### The calculated work function, density of states near the Fermi level and mean nearest-neighbour distance of a set of films with (100) faces that contain germanium

Using PBE in SIESTA, we calculated the work function, density of states near the Fermi level and mean nearest-neighbour distance of 7 films with (100) faces that contain germanium, and the results are collected in the table below.

<table>
<tr><th>crystal</th><th>crystal structure</th><th>film</th><th>work function (eV)</th><th>DOS within 0.2 eV of the Fermi level (states/eV per atom)</th><th>mean nearest-neighbour distance (Å)</th></tr>
<tr><td>Ni2SiGe(100)</td><td>–</td><td>9 Å, Ge at the surface</td><td>4.5</td><td>0.391</td><td>2.3548</td></tr>
<tr><td>Ni4Si3Ge(100)</td><td>–</td><td>10 Å, Ge at the surface</td><td>4.5</td><td>0.437</td><td>2.3261</td></tr>
<tr><td>TiNi4Si2Ge(100)</td><td>–</td><td>9 Å, Ti at the surface</td><td>3.4</td><td>0.490</td><td>2.3567</td></tr>
<tr><td>NiGe(100)</td><td>–</td><td>8 Å, Ge at the surface</td><td>4.4</td><td>0.530</td><td>2.3920</td></tr>
<tr><td>Ti2Ga3Ge3(100)</td><td>–</td><td>8 Å, Ge at the surface</td><td>4.1</td><td>0.533</td><td>2.6983</td></tr>
<tr><td>AlNi3Ge2(100)</td><td>–</td><td>8 Å, Al at the surface</td><td>4.0</td><td>0.620</td><td>2.3774</td></tr>
<tr><td>NiPd2RuGe2(100)</td><td>P4/nmm</td><td>7.3 Å</td><td>4.4</td><td>0.781</td><td>2.4863</td></tr>
</table>

Where the density of states near the Fermi level is higher, the mean nearest-neighbour distance is usually larger as well. The trend is not without exceptions. The density of states near the Fermi level of Ni4Si3Ge(100) is higher than that of Ni2SiGe(100), 0.437 states/eV per atom compared with 0.391 states/eV per atom, but the mean nearest-neighbour distance of Ni4Si3Ge(100) is smaller: 2.3261 Å against 2.3548 Å. No crystal in the table has a mean nearest-neighbour distance above that of Ti2Ga3Ge3(100), which comes to 2.6983 Å, and none falls below that of Ni4Si3Ge(100), at 2.3261 Å.